Using UPET with PET-OMAD-S, we calculated the density and volume per atom of 17 crystals of space group C2/c, and the results are collected in the table. The mean atomic mass needs no calculation beyond the formula itself.

```
crystal   density (g/cm³)  volume per atom (Å³)  mean atomic mass (u)
K2Bi4S7               5.1                28.310                 87.58
K2Sb4S7               3.8                26.446                 60.74
AlInSe2               5.0                25.060                 74.94
K2As4S7               3.2                24.388                 46.33
Cd2P3I                5.3                23.308                 74.11
MgAg2                 7.7                17.170                 80.02
Al2Ga                 4.2                16.478                 41.23
LaNbO4                5.9                13.962                 49.30
Ta2O5                 8.8                11.966                 63.13
ZrHf3N4              12.4                11.469                 85.34
ScCuW2O8              7.4                11.250                 50.35
TaNbC2               11.3                10.989                 74.47
Na2TiO3               3.6                10.953                 23.64
Si2GeO6               3.8                10.949                 24.98
Ti3CN2                5.4                 9.463                 30.60
Ni4B3                 7.7                 8.257                 38.17
Li3HF2                2.1                 8.021                  9.97
```

At 28.310 Å³, the volume per atom of K2Bi4S7 is the largest listed. Li3HF2 sits at the other end with 8.021 Å³. Across the table, mean atomic mass mostly increases along with volume per atom, so a larger volume per atom tends to mean a higher mean atomic mass. Consider K2Sb4S7 and ZrHf3N4. Although the volume per atom of K2Sb4S7 is larger (26.446 Å³ against 11.469 Å³), its mean atomic mass is lower: 60.74 u against 85.34 u. For TaNbC2 and Si2GeO6, the volume per atom hardly differs (10.989 Å³ against 10.949 Å³), while the mean atomic mass does (74.47 u against 24.98 u). Mean volume per atom: 26.381 Å³ for the 3 crystals that contain sulfur, 13.521 Å³ for the others.